The table lists the formation energy, extinction coefficient at 193 nm and mean nearest-neighbour distance of 6 crystals that contain manganese. All values were calculated with PBEsol in VASP.

```
crystal             formation energy (eV/atom)  extinction coefficient at 193 nm  mean nearest-neighbour distance (Å)
Mn4Ga5Ni (P4/mmm)                       −0.206                              2.98                               2.5689
Mn4Al5Ni (P4/mmm)                       −0.333                              2.50                               2.5423
Mn4Al5Co (P4/mmm)                       −0.321                              2.56                               2.5303
MnNi6Sn (P4/mmm)                        −0.143                              2.01                               2.4882
V2MnGa2Ni3 (Pn-3m)                      −0.308                              1.91                               2.4739
Mn3TeO6 (R-3)                           −1.292                              1.26                               1.9941
```

The range of the extinction coefficient at 193 nm runs from 1.26 for Mn3TeO6 to 2.98 for Mn4Ga5Ni. The extinction coefficient at 193 nm and the mean nearest-neighbour distance tend to go together. A higher extinction coefficient at 193 nm mostly comes with a larger mean nearest-neighbour distance. One exception is Mn4Al5Co against Mn4Al5Ni. Mn4Al5Co has the higher extinction coefficient at 193 nm (2.56 against 2.50). Yet its mean nearest-neighbour distance is smaller: 2.5303 Å against 2.5423 Å.